For 8 crystals of space group Cmc2_1, the table gives the effective electron mass, formation energy and minimum direct gap that CP2K 2026.2 yields at the PBEsol level.

\begin{tabular}{lrrr}
\hline
crystal & electron mass (mₑ) & formation energy (eV/atom) & minimum direct gap (eV) \\
\hline
ZnGeO2 & 0.3 & -1.1887 & 1.94 \\
B3P2N & 0.4 & -0.4003 & 0.83 \\
La2Si2O7 & 0.8 & -3.0602 & 4.12 \\
Sr2Nb2O7 & 1.0 & -2.9999 & 2.85 \\
La2Hf2O7 & 1.0 & -3.6241 & 4.14 \\
Ba2Nb2O7 & 1.1 & -2.9669 & 2.81 \\
Ca2Nb2O7 & 1.3 & -2.9803 & 3.11 \\
LuTaO4 & 1.7 & -3.2702 & 3.92 \\
\hline
\end{tabular}

The minimum direct gap ranges from 0.83 eV for B3P2N to 4.14 eV for La2Hf2O7. A larger minimum direct gap tends to go with a lower formation energy in this set. La2Si2O7 and LuTaO4 run against this tendency: La2Si2O7 has the larger minimum direct gap of the two (4.12 eV against 3.92 eV), yet its formation energy, -3.0602 eV/atom, is higher than that of LuTaO4, -3.2702 eV/atom. The series Ca2Nb2O7 3.11 eV, Sr2Nb2O7 2.85 eV, Ba2Nb2O7 2.81 eV shows a steady fall in the minimum direct gap as the element changes down its group.